Each of the 16 point defects in crystals that contain zirconium in the table was calculated with PBE using the unnamed code, and the columns give their substitution energy, distance to the site's neighbours and change in volume per atom.

```
crystal,crystal structure,defect,substitution energy (eV),mean distance to neighbours (Å),change in volume (%)
BaZrO3,I4/mcm,"Sb-doped, cell of 30 atoms",7.1,2.160,0.623
ZrTiSi2,Pmn2_1,"Hf-doped, cell of 32 atoms",0.0,2.711,0.941
ZrGeTe,P4/nmm,"Se-doped, cell of 24 atoms",-0.7,3.240,-1.191
Zr3Ta2C5,R-3m,"Ti-doped, cell of 30 atoms",0.4,2.275,-1.337
ZrHfAl4C5,R3m,"Si-doped, cell of 33 atoms",1.6,2.536,3.026
Zr2Ni,I4/mcm,"Ta-doped, cell of 24 atoms",0.4,3.120,-1.115
ZrTiPb2O6,P4mm,"N-doped, cell of 40 atoms",5.2,2.053,0.330
ZrHf3O8,Amm2,"Sc-doped, cell of 24 atoms",2.7,2.098,0.074
Zr4Pd3PtSi4,Pm,"Sc-doped, cell of 24 atoms",0.1,3.076,0.032
ZrHfSi2O8,I-4,"N-doped, cell of 24 atoms",4.9,1.741,0.828
Ba2ZrTiO6,Amm2,"Ta-doped, cell of 40 atoms",1.0,2.003,-0.416
Zr2CrB2,P4/mbm,"V-doped, cell of 30 atoms",0.2,2.526,-2.429
ZrSeF2,P4/mmm,"Ti-doped, cell of 32 atoms",1.3,2.014,-2.015
Zr2Hf2NbN5,R3m,"O-doped, cell of 40 atoms",-1.4,2.373,0.290
Zr3CN2,C2/m,"P-doped, cell of 24 atoms",1.2,2.468,3.490
ZrHf3C4,Pmmm,"V-doped, cell of 32 atoms",1.8,2.248,-1.917
```

The highest substitution energy in the table belongs to Sb-doped BaZrO3 (7.1 eV), the lowest to O-doped Zr2Hf2NbN5 (−1.4 eV). There is a general tendency in the table for the substitution energy to be lower when the distance to the site's neighbours is larger. Ta-doped Zr2Ni and O-doped Zr2Hf2NbN5 go against this trend. Ta-doped Zr2Ni has the larger distance to the site's neighbours of the two (3.120 Å against 2.373 Å), yet its substitution energy, 0.4 eV, is higher than that of O-doped Zr2Hf2NbN5, −1.4 eV. Another case of this kind is Sb-doped BaZrO3 compared with Ta-doped Ba2ZrTiO6. Although the distance to the site's neighbours of Sb-doped BaZrO3 (2.160 Å) is larger than that of Ta-doped Ba2ZrTiO6 (2.003 Å), the substitution energy of Sb-doped BaZrO3 (7.1 eV) is higher than that of Ta-doped Ba2ZrTiO6 (1.0 eV). The mean substitution energy is 4.2 eV for the 5 crystals that contain oxygen and 0.4 eV for all other crystals in the table. In distance to the site's neighbours, N-doped ZrTiPb2O6 and Ti-doped ZrSeF2 hardly differ (2.053 Å against 2.014 Å). In substitution energy, however, they are well apart, at 5.2 eV and 1.3 eV. All defects are taken to be neutral. Their energies are given for atoms exchanged with the pure elements.